Computed degree of spin polarisation near the Fermi level and maximum atomic spin moment for crystals of two elements

The table below lists degree of spin polarisation near the Fermi level and maximum atomic spin moment for 14 crystals of two elements, calculated with OFR2 in VASP. The structures had been relaxed with PBEsol beforehand. Mean atomic mass is fixed by composition and is listed for reference, not as a result.

| crystal | degree of spin polarisation (%) | mean atomic mass (u) | max. spin moment of an atom (μB) |
|---|---|---|---|
| CoNi8 (I4/mmm) | 74.4 | 58.7 | 1.8 |
| CoNi5 (C2/m) | 73.3 | 58.7 | 1.8 |
| CoNi (WC type) | 69.7 | 58.8 | 1.7 |
| CoCu (Amm2) | 63.3 | 61.2 | 1.7 |
| AlNi3 (Cu3Au type) | 55.8 | 50.8 | 0.3 |
| Mn3Si (Pm-3n) | 44.8 | 48.2 | 0.8 |
| Mn3N2 (I4/mmm) | 43.9 | 38.6 | 2.9 |
| CoCu5 (C2/m) | 36.4 | 62.8 | 1.5 |
| Co3N2 (I4/mmm) | 36.3 | 41.0 | 1.0 |
| FeCo (Amm2) | 28.3 | 57.4 | 2.5 |
| CoCu8 (I4/mmm) | 24.2 | 63.0 | 1.6 |
| MnFe (R-3m) | 14.6 | 55.4 | 0.9 |
| CoRh (Amm2) | 7.6 | 80.9 | 1.8 |
| Fe6Si (R-3m) | 6.8 | 51.9 | 2.3 |

Of all entries, Mn3N2 has the largest maximum atomic spin moment, at 2.9 μB. AlNi3 has the smallest, at 0.3 μB. I see no consistent connection between maximum atomic spin moment and mean atomic mass in these data.